### Films that contain zinc: calculated electron affinity and band gap

This table collects HSE06 results for the electron affinity and band gap of 6 films that contain zinc. I performed the calculations with the unnamed plane-wave code. All structures were relaxed with r2SCAN prior to the calculations reported here.

\begin{tabular}{lrrrr}
\hline
crystal & crystal structure & film & electron affinity (eV) & band gap (eV) \\
\hline
Zn5Te4Se(11-20) & R3m & 8.5 Å & 3.1 & 2.7 \\
Zn3Hg2SeS4(11-20) & R3m & 5.9 Å & 3.8 & 2.6 \\
MgZn2Cd2Te5(11-20) & R3m & 6.7 Å & 3.3 & 2.5 \\
ZnHg2TeS2(100) & Imm2 & 6.4 Å & 4.0 & 2.1 \\
ZnHg2Te3(010) & Imm2 & 6.7 Å & 3.7 & 1.7 \\
MgZn2N2(11-20) & P-3m1 & 5.0 Å & 4.5 & 0.7 \\
\hline
\end{tabular}

The band gap ranges from 0.7 eV for MgZn2N2(11-20) to 2.7 eV for Zn5Te4Se(11-20). I observe a tendency for the band gap to decrease as the electron affinity increases, with some exceptions. An exception is found for Zn3Hg2SeS4(11-20) and MgZn2Cd2Te5(11-20): the electron affinity of Zn3Hg2SeS4(11-20) is larger (3.8 eV against 3.3 eV), yet its band gap is larger (2.6 eV against 2.5 eV).